PBE+D3(BJ) calculations in VASP supply the density of states near the Fermi level, change in volume per atom and distance to the site's neighbours for the 10 point defects in crystals that contain sulfur of this table.

| crystal | crystal structure | defect | DOS within 0.4 eV of the Fermi level (states/eV per atom) | change in volume (%) | mean distance to neighbours (Å) |
|---|---|---|---|---|---|
| HfWTe2S2 | P-6m2 | As-doped, cell of 24 atoms | 0.5 | −1.672 | 2.536 |
| TiSnTe2S2 | P3m1 | P-doped, cell of 24 atoms | 0.5 | 0.598 | 2.540 |
| ReMoSeS3 | Pm | 16.7% Cl | 0.4 | 2.491 | 2.726 |
| HfTi4Se7S3 | P3m1 | 16.7% P | 0.3 | −0.553 | 2.464 |
| TaWSe3S | P3m1 | V-doped, cell of 24 atoms | 0.3 | −1.134 | 2.514 |
| PtTeS | P3m1 | 25% Sb | 0.3 | 5.946 | 2.665 |
| NbSn3Se2S6 | P-3m1 | I-doped, cell of 36 atoms | 0.3 | 2.014 | 3.041 |
| TaMoS4 | P-3m1 | Cr-doped, cell of 36 atoms | 0.3 | −1.304 | 2.350 |
| Zr2Hf3Te5S5 | P3m1 | 25% Sc | 0.3 | −0.269 | 2.482 |
| ZrHfTeS3 | P3m1 | 3.7% As | 0.2 | −0.187 | 2.638 |

Crystals with a larger change in volume per atom tend to have a larger distance to the site's neighbours, though not in every case. Compared with As-doped HfWTe2S2, HfTi4Se7S3 with 16.7% P has the larger change in volume per atom (−0.553 % against −1.672 %) and still the smaller distance to the site's neighbours (2.464 Å against 2.536 Å). A further exception: PtTeS with 25% Sb has a larger change in volume per atom than I-doped NbSn3Se2S6 (5.946 % against 2.014 %), while the distance to the site's neighbours of PtTeS with 25% Sb (2.665 Å) is smaller than that of I-doped NbSn3Se2S6 (3.041 Å). PtTeS with 25% Sb has the largest change in volume per atom in the table (5.946 %). The smallest belongs to As-doped HfWTe2S2 (−1.672 %).